**Results for crystals that contain barium: density, bulk modulus and Young's modulus**

This table covers 9 crystals that contain barium. Their density, bulk modulus and Young's modulus come from SevenNet-l3i5 calculations run in SevenNet.

\begin{tabular}{lrrr}
\hline
crystal & density (g/cm³) & bulk modulus (GPa) & Young's modulus (GPa) \\
\hline
BaPbSO5 (Cm) & 5.32 & 32.94 & 33 \\
BaSr2O3 (P-3m1) & 5.24 & 78.03 & 116 \\
Ba3Zr2HfO9 (Cmmm) & 6.67 & 151.45 & 228 \\
Ba2TaAlO6 (Fm-3m) & 7.35 & 163.60 & 228 \\
BaTiSe3 (P3m1) & 5.09 & 48.18 & 27 \\
Ba2AlAs (Amm2) & 4.49 & 23.32 & 36 \\
BaSrTa2O6 (Fm-3m) & 8.23 & 183.06 & 187 \\
BaSrHf2O6 (Cmmm) & 7.77 & 153.28 & 233 \\
Ba3LaSi8 (Cmmm) & 4.41 & 58.94 & 50 \\
\hline
\end{tabular}

- At 233 GPa, the Young's modulus of BaSrHf2O6 is the highest in the set, and at 27 GPa, that of BaTiSe3 is the lowest.
- The bulk modulus and the Young's modulus mostly rise together across the table.
- The tendency fails for BaTiSe3 and Ba2AlAs. Although BaTiSe3 has the higher bulk modulus, 48.18 GPa against 23.32 GPa, its Young's modulus of 27 GPa is lower than the 36 GPa of Ba2AlAs.
- A mean Young's modulus of 171 GPa holds for the 6 crystals that contain oxygen. The remaining ones average 38 GPa.